**Table of band gap and effective electron mass for crystals that contain aluminium**

This table lists the band gap and effective electron mass of 19 crystals that contain aluminium, which I calculated with PBEsol in Quantum ESPRESSO. The structures used here had already been relaxed with PBE. Note on the mean atomic mass: it is derived from the formula, not from the calculations.

```
crystal             mean atomic mass (u)  band gap (eV)  electron mass (mₑ)
NbAlO4 (I4_1/a)                    30.65          2.896                1.75
TaNbAl2O8 (Cm)                     37.98          3.693                1.51
AlBN2 (Cm)                         16.45          2.090                0.75
BaScAlB2O7 (R3)                    28.57          4.500                0.57
BaAl2B2O7 (R32)                    27.08          4.618                0.54
K2ZrAl2O6 (R-3m)                   29.03          2.718                0.46
NaAlO2 (R-3m)                      20.49          4.671                0.38
RbAlO2 (Pna2_1)                    36.11          3.612                0.38
Al3In3WO12 (R3)                    42.17          2.557                0.34
Al3As2P (P3m1)                     43.63          1.297                0.32
Al3AsP2 (P3m1)                     36.30          1.252                0.32
AlN (wurtzite)                     20.49          3.960                0.29
Al2CdS4 (I-4)                      42.09          2.572                0.25
AlInO3 (R32)                       37.96          2.272                0.25
Sc2AlInN4 (P3m1)                   35.97          1.614                0.25
Al2GaInN4 (P3m1)                   36.82          1.113                0.18
AlInS3 (P6_3/mmc)                  47.60          0.854                0.13
Al6GaInB4As12 (P1)                 53.70          0.443                0.12
AlGa2As3 (Imm2)                    65.20          0.601                0.04
```

On the whole, a larger effective electron mass goes with a larger band gap in this table. Compare AlBN2 with AlN. With 0.75 mₑ against 0.29 mₑ, AlBN2 has a larger effective electron mass, yet its band gap of 2.090 eV is smaller than the 3.960 eV of AlN. NbAlO4 and NaAlO2 also go against the tendency. NbAlO4 has the larger effective electron mass (1.75 mₑ against 0.38 mₑ), yet its band gap of 2.896 eV is smaller than that of NaAlO2, which is 4.671 eV. Of the crystals in the table, 9 contain oxygen. Their mean effective electron mass is 0.69 mₑ, while the others average 0.27 mₑ. In this table NbAlO4 reaches the largest effective electron mass, 1.75 mₑ, while AlGa2As3 has the smallest effective electron mass, 0.04 mₑ.